Lattice thermal conductivity at 300 K and elastic constant C13 for crystals that contain boron

Below are 10 crystals that contain boron with their lattice thermal conductivity at 300 K and elastic constant C13. All values come from PBEsol calculations run in Quantum ESPRESSO.

\begin{tabular}{lrr}
\hline
crystal & lattice thermal conductivity at 300 K (W/(m K)) & C13 (GPa) \\
\hline
B2SbAs (P-4m2) & 291.4 & 66 \\
AlB2N3 (I-4m2) & 190.6 & 173 \\
B3AsN2 (I-4m2) & 113.7 & 133 \\
AlBAs2 (P-4m2) & 78.6 & 62 \\
AlBP2 (P3m1) & 56.6 & 47 \\
B4C3 (R-3m) & 42.1 & 34 \\
InBN2 (P-4m2) & 38.1 & 155 \\
GaInBP3 (P3m1) & 9.2 & 49 \\
BPSe4 (I-4) & 5.7 & 28 \\
LiGeBSe4 (I-4) & 5.1 & 32 \\
\hline
\end{tabular}

B2SbAs has the highest lattice thermal conductivity at 300 K, at 291.4 W/(m K). LiGeBSe4 has the lowest, at 5.1 W/(m K). Sorting by elastic constant C13 roughly sorts by lattice thermal conductivity at 300 K too: a higher elastic constant C13 mostly goes with a higher lattice thermal conductivity at 300 K.

An exception appears with InBN2, whose elastic constant C13 of 155 GPa exceeds that of AlBAs2 (62 GPa). Its lattice thermal conductivity at 300 K, 38.1 W/(m K), is nevertheless lower than that of AlBAs2, 78.6 W/(m K). The mean lattice thermal conductivity at 300 K is 161.2 W/(m K) for the 3 crystals that contain arsenic and 49.6 W/(m K) for all others.